Below you'll find band gaps for 17 crystals of space group P3m1. These are calculated values (LDA+SOC, run in GPAW 26.7.0). For the geometries, I used structures that had already been relaxed with PBE, a different method. The mean atomic mass doesn't come out of the calculations at all. It is fixed by the formula.

```
crystal    band gap (eV)  mean atomic mass (u)
HfNb2SiC2          0.000                    69
HfMo2SiC2          0.000                    70
GaInSbAs           0.000                    95
GaInAsP            0.000                    73
Ga3SbAs2           0.000                    80
HfTa2SiC2          0.000                    99
HfV2SiC2           0.000                    55
Ga3As2P            0.267                    65
Cd2SeS             0.284                    84
MgCdTe2            0.707                    98
Zn2SeS             1.026                    60
ScInN2             1.325                    47
MgCdS2             1.620                    50
ScBN2              1.942                    21
ScGaN2             2.042                    36
Mg2SeS             2.374                    40
ScAlN2             3.058                    25
```

Look at ScBN2 1.942 eV, ScAlN2 3.058 eV, ScGaN2 2.042 eV, ScInN2 1.325 eV: one element changes down a group, but there is no steady rise or fall in the band gap. The mean atomic mass and the band gap tend to move in opposite directions here. Where the mean atomic mass is higher, the band gap is usually smaller.

It doesn't hold for MgCdTe2 and HfNb2SiC2. With 98 u against 69 u, MgCdTe2 has the higher mean atomic mass of the two, yet its band gap (0.707 eV) is larger than that of HfNb2SiC2 (0.000 eV). A further case is Cd2SeS versus HfV2SiC2: with 84 u against 55 u, Cd2SeS has a higher mean atomic mass, but with 0.284 eV against 0.000 eV, its band gap is larger.